Table of mean nearest-neighbour distance and surface energy for films with (010) faces

In this exercise we look at 10 films with (010) faces. Their mean nearest-neighbour distance and surface energy were calculated with PBEsol, using GPAW, and are listed in the table.

| crystal | crystal structure | film | mean nearest-neighbour distance (Å) | surface energy (J/m²) |
|---|---|---|---|---|
| BeCd4Te3Se2(010) | Cm | 4.3 Å | 2.482 | 0.26 |
| PbCO3(010) | Pnma | 5.2 Å | 1.500 | 0.35 |
| SrCaSi(010) | Pnma | 4.9 Å | 2.929 | 0.60 |
| Pb6SeS5(010) | C2/m | 6.3 Å | 2.875 | 0.65 |
| Ga5InAs6(010) | Cm | 18.2 Å | 2.467 | 0.68 |
| Al2Ga3As5(010) | Cm | 8.1 Å | 2.445 | 0.72 |
| PtGeO3(010) | Cc | 11.7 Å | 1.891 | 1.37 |
| TiAl2(010) | Cmmm | 6.0 Å | 2.721 | 1.75 |
| TiSiGe(010) | P2_1/c | 4.9 Å | 2.478 | 1.92 |
| Zr2Hf3C5(010) | Immm | 4.6 Å | 2.199 | 2.01 |

Comparing the mean nearest-neighbour distance with the surface energy does not reveal any clear pattern here. Similar mean nearest-neighbour distance does not mean similar surface energy. For Ga5InAs6(010) and TiSiGe(010) the mean nearest-neighbour distance is 2.467 Å and 2.478 Å, the surface energy 0.68 J/m² and 1.92 J/m².